## Computed transverse speed of sound, Young's modulus, density and longitudinal speed of sound for a set of crystals that contain aluminium

We calculate the transverse speed of sound, Young's modulus, density and longitudinal speed of sound of 15 crystals that contain aluminium with optB86b-vdW, using VASP 6.6.1, and collect the results in the table below.

```
crystal,structure,transverse speed of sound (km/s),Young's modulus (GPa),density (g/cm³),longitudinal speed of sound (km/s)
AlIr7,Fm-3m,3.1,493,19.96,5.5
AlPt7,Fm-3m,1.9,190,19.06,4.3
AlRu2Si,P4/mmm,3.8,312,8.28,7.0
Al2Ru,antifluorite,2.8,110,5.16,6.0
LiAl2Rh,Heusler,3.5,156,5.00,6.4
AlSb,zinc blende,2.6,72,4.14,4.7
Sc4Al3Ru,Im-3m,3.7,142,4.12,6.5
Al2Cu,antifluorite,3.7,141,4.08,6.5
AlN,rock salt,7.4,520,4.08,11.7
Sc3AlN4,P-43m,3.8,132,3.37,8.1
ScAlN2,P-4m2,4.2,157,3.34,8.6
AlN,zinc blende,6.1,303,3.22,10.6
Al4PN3,P-43m,5.4,215,2.95,9.5
AlP,zinc blende,4.5,119,2.33,8.0
LiAl,Fd-3m,4.4,83,1.75,7.3
```

The density and the transverse speed of sound mostly move in opposite directions: where the density is higher, the transverse speed of sound is usually lower. AlN (rock salt) does not fit this tendency: its density is higher than that of LiAl (4.08 g/cm³ against 1.75 g/cm³), yet its transverse speed of sound is higher, 7.4 km/s against 4.4 km/s. Compare AlRu2Si and AlSb as well. Of the two, AlRu2Si shows the higher density, 8.28 g/cm³ against 4.14 g/cm³, and still its transverse speed of sound of 3.8 km/s is higher than the 2.6 km/s of AlSb. With densities of 4.14 g/cm³ and 4.08 g/cm³, AlSb and AlN (rock salt) are close in density, yet their transverse speeds of sound (2.6 km/s against 7.4 km/s) are clearly apart.